Here are 17 films with (001) faces. Their mean nearest-neighbour distance and surface energy were calculated with PBEsol in VASP 6.6.1.

```
crystal          crystal structure    film  mean nearest-neighbour distance (Å)  surface energy (J/m²)
SnF2(001)                 P4_12_12   6.1 Å                               2.1722                   0.38
AuPdSn6Bi2(001)                 P2   5.9 Å                               2.7940                   0.39
MgS(001)                 rock salt   7.8 Å                               2.5417                   0.51
LuBi(001)                rock salt  18.4 Å                               3.0394                   0.59
MnO(001)                 rock salt   6.5 Å                               2.1699                   0.62
AlGaS3(001)                   C2/m   6.8 Å                               2.2409                   0.69
CuAuSn(001)                 I4/mmm  19.2 Å                               2.6949                   0.81
BeAu(001)                    P2_13   9.3 Å                               2.3812                   1.35
Pd4Se(001)                 P-42_1c   8.5 Å                               2.4454                   1.42
HfNb2O6(001)              P4_2/mnm   4.5 Å                               1.9268                   1.48
GeO2(001)                 P4_12_12   7.2 Å                               1.7138                   1.55
Al2Co(001)                  I4/mmm   4.1 Å                               2.4937                   1.69
NiCu(001)                     C2/m  17.0 Å                               2.4347                   2.16
Pt(001)                        fcc   9.8 Å                               2.7386                   2.24
MnFe2Ni3(001)                 P2/m  12.2 Å                               2.4322                   2.52
Ta2NbSi6(001)                 C222  19.7 Å                               2.5725                   2.65
Mo(001)                        bcc  11.0 Å                               2.6532                   3.60
```

In this set, the mean nearest-neighbour distance shows no clear trend with the surface energy. The largest mean nearest-neighbour distance belongs to LuBi(001) (3.0394 Å) and the smallest to GeO2(001) (1.7138 Å).